For 12 crystals that contain gallium I computed the volume per atom and minimum direct gap with LAK in VASP 6.6.1. The table gives the results. Only the mean atomic mass is not a calculated quantity here, since it follows from the formula.

| crystal | structure | volume per atom (Å³) | mean atomic mass (u) | minimum direct gap (eV) |
|---|---|---|---|---|
| ScGaN2 | P4/mmm | 10.82 | 36 | 0.81 |
| GaP | R-3m | 21.24 | 50 | 1.90 |
| Ga5As2P3 | I-4m2 | 22.12 | 59 | 1.86 |
| Ga4SbAs3 | P6_3mc | 25.55 | 78 | 0.54 |
| Sc2AlGaO6 | R3 | 10.59 | 28 | 5.14 |
| Al2GaSb3 | P3m1 | 30.75 | 81 | 0.86 |
| LiGaSi | half-Heusler | 17.21 | 35 | 1.63 |
| Y2Sc2GaN5 | I4/mmm | 12.89 | 41 | 0.94 |
| Ga2In3As5 | I-4m2 | 27.51 | 86 | 0.38 |
| GaAs | R-3m | 24.38 | 72 | 0.87 |
| AlGa3B2N6 | Cm | 9.56 | 28 | 3.43 |
| GaN | rock salt | 9.61 | 42 | 3.45 |

In general, where the mean atomic mass is higher, the volume per atom tends to be larger too. One exception is GaN: its mean atomic mass is higher than that of LiGaSi (42 u against 35 u), yet its volume per atom is smaller (9.61 Å³ against 17.21 Å³). Of all entries, Al2GaSb3 shows the largest volume per atom, at 30.75 Å³, while the smallest volume per atom belongs to AlGa3B2N6, at 9.56 Å³. Split by whether they contain nitrogen, the crystals give mean volumes per atom of 10.72 Å³ (the 4 that do) and 22.42 Å³ (the rest).